# Calculated net spin moments per atom for crystals that contain oxygen

In this experiment 7 crystals that contain oxygen were calculated with MS2 in GPAW, and their net spin moments per atom are set out below. The crystal structures had been relaxed beforehand with r2SCAN. The column of mean atomic mass derives from the formula alone, not from the calculations.

```
crystal,structure,net moment per atom (μB),mean atomic mass (u)
Sr2NiWO6,Fm-3m,0.2,51.38
CrO2,P4_2/mnm,0.7,28.00
CoO,rock salt,1.3,37.47
Sr2CuWO6,Fm-3m,0.1,51.86
BiFeO3,R3c,1.0,62.56
ZnCuSn2O6,R3,0.1,46.23
TaFePb2O6,Pmm2,0.5,74.72
```

As far as this table goes, the net spin moment per atom does not follow the mean atomic mass in any clear way.